Listed here are 10 crystals of space group P4mm with their formation energy, Fermi velocity and minimum optical phonon frequency, calculated at the PBEsol level using the unnamed plane-wave code.

```
crystal   formation energy (eV/atom)  mean Fermi velocity (×10⁵ m/s)  min. optical phonon at Γ (cm⁻¹)
TaAlCoIr                       -0.60                            4.60                              122
NbPtIrRu                       -0.22                            4.03                               70
NbGaRhRu                       -0.46                            3.91                              124
TaCuRhRu                       -0.28                            3.84                              115
VIrRuGe                        -0.26                            3.82                               59
AlNiRuMo                       -0.31                            3.71                              158
NbAlNiRu                       -0.41                            3.44                              145
Ti2CuRu                        -0.20                            2.72                              152
CuIrMo2                         0.16                            2.23                               46
TiCuPtW                        -0.17                            2.17                              141
```

As a tendency, the Fermi velocity and the formation energy run in opposite directions: the crystals whose Fermi velocity is higher mostly have a formation energy that is lower. The tendency does not hold for NbPtIrRu and NbAlNiRu. The Fermi velocity is 4.03 ×10⁵ m/s for NbPtIrRu and 3.44 ×10⁵ m/s for NbAlNiRu, so it is higher for NbPtIrRu, whereas the formation energy of NbPtIrRu (-0.22 eV/atom) is higher than that of NbAlNiRu (-0.41 eV/atom). The 4 crystals that contain copper have a mean formation energy of -0.12 eV/atom, and the others one of -0.38 eV/atom.